Maximum shift of a host atom and outward shift of the neighbours of carbon vacancies: calculated values

This table holds calculated maximum shift of a host atom and outward shift of the neighbours for 18 carbon vacancies. The calculations used PET-OMat-S and were run in UPET 0.3.1.

| crystal | crystal structure | defect | max. shift of a host atom (Å) | mean outward shift of neighbours (Å) |
|---|---|---|---|---|
| Si3Ge3C2 | P3m1 | C vacancy (next to 1 Ge and 3 Si), cell of 31 atoms | 1.492 | −0.3 |
| KLaC4 | C2 | C vacancy (5-fold site), cell of 23 atoms | 0.811 | −0.2 |
| CaCN2 | R-3m | C vacancy, −0.5% biaxial strain in the (0001) plane, cell of 31 atoms | 0.612 | −0.6 |
| Ba2Li2CS | P-6m2 | C vacancy, cell of 23 atoms | 0.541 | 0.5 |
| Si5PbC6 | P3m1 | C vacancy (site 3 of 6), cell of 35 atoms | 0.245 | 0.0 |
| CO2 | P4_12_12 | C vacancy, cell of 23 atoms | 0.218 | 0.2 |
| Si8GeC7 | Cm | C vacancy (site 1 of 7), cell of 31 atoms | 0.204 | 0.0 |
| Zr2Ta5C7 | C2/m | C vacancy (site 2 of 4), cell of 27 atoms | 0.112 | 0.1 |
| NbC | rock salt | C vacancy, cell of 53 atoms | 0.108 | 0.1 |
| Zr4WC5 | R-3m | C vacancy (site 1 of 3), cell of 29 atoms | 0.100 | 0.1 |
| ZrHfC2 | R-3m | C vacancy, cell of 27 atoms | 0.095 | 0.1 |
| Cr2GaC | P6_3/mmc | C vacancy, cell of 31 atoms | 0.094 | −0.1 |
| TiWSi3C5 | P3m1 | C vacancy (next to 1 Si and 3 Ti), cell of 39 atoms | 0.094 | −0.1 |
| GaMo2C | P6_3/mmc | C vacancy, cell of 31 atoms | 0.087 | −0.1 |
| Zr2SeC | R-3m | C vacancy, cell of 27 atoms | 0.080 | 0.1 |
| Zr2HfCN2 | P-3m1 | C vacancy, cell of 23 atoms | 0.070 | 0.1 |
| Cs2PtC2 | P-3m1 | C vacancy, cell of 29 atoms | 0.068 | 0.1 |
| TiTaC2 | R-3m | C vacancy (next to 6 Ta), cell of 31 atoms | 0.037 | 0.0 |

I see no clear connection between the outward shift of the neighbours and the maximum shift of a host atom of these crystals. The largest maximum shift of a host atom in the table belongs to the C vacancy in Si3Ge3C2 (1.492 Å), the smallest to the C vacancy in TiTaC2 (0.037 Å).